# Results for films with (100) faces: ionisation energy, band gap and electron affinity

The table lists the ionisation energy, band gap and electron affinity of 16 films with (100) faces, which I calculated with LDA in CP2K. The geometries used here had been relaxed with r2SCAN in advance.

| crystal | crystal structure | film | ionisation energy (eV) | band gap (eV) | electron affinity (eV) |
|---|---|---|---|---|---|
| In3SbAs2(100) | I-4m2 | 6.6 Å | 4.8 | 0.243 | 4.58 |
| Si3Sn(100) | P2/m | 17.1 Å, H-capped | 4.4 | 0.370 | 4.04 |
| GaAlAs2(100) | Pmn2_1 | 6.1 Å | 5.3 | 0.378 | 4.93 |
| In3SbAsP(100) | Imm2 | 8.7 Å | 4.8 | 0.541 | 4.28 |
| YSc4N5(100) | I4/m | 7.2 Å | 3.9 | 0.616 | 3.27 |
| CdAg2SiS4(100) | I-42m | 13.8 Å | 6.1 | 0.711 | 5.43 |
| InAgS2(100) | Pna2_1 | 10.5 Å | 5.9 | 0.802 | 5.12 |
| AlGa4Sb5(100) | Imm2 | 4.4 Å | 5.0 | 1.021 | 4.02 |
| Ga2In3P5(100) | C2 | 18.0 Å | 4.7 | 1.025 | 3.71 |
| MnSeO3(100) | Pnma | 6.0 Å | 5.5 | 1.050 | 4.44 |
| Zn2CdSeS2(100) | I-4m2 | 9.9 Å | 5.8 | 1.569 | 4.27 |
| Al2Ga3As5(100) | I-4m2 | 4.0 Å | 5.5 | 1.704 | 3.77 |
| SiSn(100) | Imm2 | 4.2 Å, H-capped | 5.0 | 1.845 | 3.14 |
| GaAlN2(100) | Pca2_1 | 5.4 Å | 5.9 | 2.232 | 3.69 |
| Al2O3(100) | C2/m | 11.5 Å | 7.2 | 4.438 | 2.75 |
| KHF2(100) | I4/mcm | 5.6 Å | 8.8 | 6.986 | 1.80 |

- CdAg2SiS4(100) has the largest electron affinity in the table (5.43 eV), and KHF2(100) has the smallest electron affinity (1.80 eV).
- In general, where the electron affinity is larger, the band gap tends to be smaller.
- This does not hold for Zn2CdSeS2(100) and YSc4N5(100). With 4.27 eV against 3.27 eV, Zn2CdSeS2(100) has the larger electron affinity, yet its band gap is larger: 1.569 eV against 0.616 eV.
- Averaged over the 3 crystals that contain sulfur, the electron affinity is 4.94 eV, against 3.72 eV for the rest.